**Calculated values of refractive indices at 589 nm for crystals that contain indium**

Calculations with PBEsol in GPAW gave the refractive indices at 589 nm of 11 crystals that contain indium, which are listed in the table. Unlike the other columns, the mean atomic mass came from the formula rather than from the calculations.

| crystal | refractive index at 589 nm | mean atomic mass (u) |
|---|---|---|
| In12FeOs3 (Amm2) | 4.80 | 125 |
| ZnIn2SnSb4 (Pmm2) | 3.92 | 113 |
| In3SbAsP (Pm) | 3.87 | 95 |
| GaInS2 (I4/mcm) | 3.15 | 62 |
| InAgSe2 (I-42d) | 3.02 | 95 |
| Mg4GaInAg2S8 (Amm2) | 2.76 | 47 |
| Mg2InAgS4 (I-42m) | 2.64 | 50 |
| InTe (rock salt) | 4.75 | 121 |
| CuInS2 (P-4m2) | 2.84 | 61 |
| In2O3 (R-3c) | 2.39 | 56 |
| InCuSe2 (P-4m2) | 2.88 | 84 |

Across the table, the refractive index at 589 nm ranged from 2.39 for In2O3 to 4.80 for In12FeOs3. Where the mean atomic mass was higher, the refractive index at 589 nm was usually higher too.

In2O3 and Mg4GaInAg2S8 went against this tendency. In2O3 had the higher mean atomic mass (56 u against 47 u), yet its refractive index at 589 nm (2.39) was lower than that of Mg4GaInAg2S8 (2.76). For the 4 entries that contain sulfur, the mean refractive index at 589 nm came to 2.85. For the others it came to 3.66.